Hydrogen vacancies: gap between filled and empty levels and outward shift of the neighbours

This screening covers 8 hydrogen vacancies. For each crystal, the gap between filled and empty levels and outward shift of the neighbours were computed at the PBEsol level using VASP.

```
crystal	crystal structure	defect	gap between filled and empty levels (eV)	mean outward shift of neighbours (Å)
RbH	rock salt	H vacancy, cell of 31 atoms	0.3	0.107
KH	rock salt	H vacancy, cell of 31 atoms	0.6	0.097
Si3H	–	H vacancy, sheet, cell of 31 atoms	0.3	0.056
NaH	rock salt	H vacancy, cell of 31 atoms	0.3	0.056
CaMg3H8	Immm	H vacancy (next to 1 Ca, 1 H and 2 Mg), cell of 23 atoms	0.0	0.047
SrHBr	P4/nmm	H vacancy, cell of 23 atoms	0.7	0.035
Ca2HN	P-3m1	H vacancy, cell of 35 atoms	0.2	0.029
LiH2N	I-4	H vacancy (site 1 of 2), cell of 31 atoms	0.5	0.009
```

Of all crystals listed, the H vacancy in RbH has the largest outward shift of the neighbours (0.107 Å). The H vacancy in LiH2N has the smallest outward shift of the neighbours (0.009 Å). The data give no sign of a systematic connection between gap between filled and empty levels and outward shift of the neighbours.